**Point defects in crystals that contain cadmium: distance to the site's neighbours and substitution energy**

Calculations with PET-OMAD-S+D3(BJ) in UPET give the distance to the site's neighbours and substitution energy of the 11 point defects in crystals that contain cadmium listed in the table below.

| crystal | crystal structure | defect | mean distance to neighbours (Å) | substitution energy (eV) |
|---|---|---|---|---|
| Cd2SeS | R-3m | As-doped, cell of 28 atoms | 2.7087 | 1.998 |
| ZnCd2HgSe3S | Pm | As-doped, cell of 32 atoms | 2.4855 | 1.409 |
| Cd2TeSe | R3m | As-doped, cell of 28 atoms | 2.5335 | 1.196 |
| ZnCd3Se4 | P-43m | In-doped, cell of 32 atoms | 2.5958 | 0.487 |
| ZnCdSeS | R3m | I-doped, cell of 28 atoms | 2.8102 | 0.480 |
| CdS | zinc blende | Se-doped, cell of 32 atoms | 2.5948 | 0.392 |
| Zn3Cd2Se4S | R3m | Ga-doped, cell of 40 atoms | 2.3359 | 0.229 |
| Cd4Hg2SeS5 | Cm | Cl-doped, cell of 36 atoms | 2.7532 | -0.131 |
| CdMoTeO6 | P-42_1m | Zn-doped, cell of 36 atoms | 2.0034 | -0.454 |
| Sc2CdO4 | R3m | Zn-doped, cell of 28 atoms | 1.9968 | -0.743 |
| MgZnCdTe3 | P6_3mc | Cl-doped, cell of 36 atoms | 2.7531 | -0.750 |

The distance to the site's neighbours and the substitution energy do not appear to be related in any clear way for these crystals.

All defects considered here are neutral. Their energies refer to exchange of atoms with the pure elements.